**Effective electron mass and band gap for a set of crystals that contain oxygen**

The effective electron mass and band gap given here for 10 crystals that contain oxygen came from optB88-vdW calculations run in SIESTA. The structures used here had first been relaxed with r2SCAN. No calculation was needed for the mean atomic mass, which followed from the formula.

```
crystal	structure	electron mass (mₑ)	mean atomic mass (u)	band gap (eV)
SrSn2PbO6	P4/mmm	0.21	63	1.14
ZnCdSnO4	Pmma	0.15	51	0.45
Sr2ZrSnO6	P4/mmm	0.32	48	2.47
HfIn4Si2GeO14	Cm	0.34	45	2.39
TiSn3O8	P3m1	0.47	44	2.14
SiGe2Sn3O12	P2	0.44	40	2.33
TiSiSn2O8	P3m1	0.73	37	2.89
Si2GeSnO8	P3	1.14	31	3.64
ZrSi2GeO8	P3	0.95	29	4.80
TiSi2GeO8	P3	3.06	25	4.28
```

At the two ends of the range of effective electron mass stood TiSi2GeO8 with 3.06 mₑ and ZnCdSnO4 with 0.15 mₑ. A larger effective electron mass tended to go with a lower mean atomic mass in this table. Not every pair followed it. SrSn2PbO6 had a larger effective electron mass than ZnCdSnO4 (0.21 mₑ against 0.15 mₑ), but a mean atomic mass of 63 u, which was higher than the 51 u of ZnCdSnO4. The mean effective electron mass was 0.49 mₑ for the 7 crystals that contain tin and 1.45 mₑ for the rest.